**Calculated minimum direct gap and effective electron mass for crystals that contain oxygen**

We run r2SCAN calculations in the unnamed code on 6 crystals that contain oxygen and collect their minimum direct gap and effective electron mass in the table below. We take the crystal structures as relaxed beforehand with PBE+D3(BJ), and compute everything here on top of them. Unlike the other columns, the mean atomic mass follows from the formula rather than from the calculations.

```
crystal  structure  minimum direct gap (eV)  mean atomic mass (u)  electron mass (mₑ)
ZnSnO2        P4mm                    2.078                  54.0               0.532
MgSnO2        P4mm                    2.389                  43.8               0.503
AgBiO2        P4mm                    0.753                  87.2               0.463
LiBiO2        P4mm                    1.965                  62.0               0.424
CdSnO2        P4mm                    1.316                  65.8               0.382
LiBiSO      P4/nmm                    1.998                  66.0               0.282
```

Mean atomic mass and minimum direct gap tend to pull in opposite directions here: a higher mean atomic mass usually comes with a smaller minimum direct gap. Not every pair follows it. LiBiSO has a mean atomic mass of 66.0 u and LiBiO2 one of 62.0 u, but the minimum direct gap of LiBiSO is 1.998 eV, which is larger than the 1.965 eV of LiBiO2. MgSnO2 has the largest minimum direct gap in the table, 2.389 eV, and AgBiO2 has the smallest, 0.753 eV.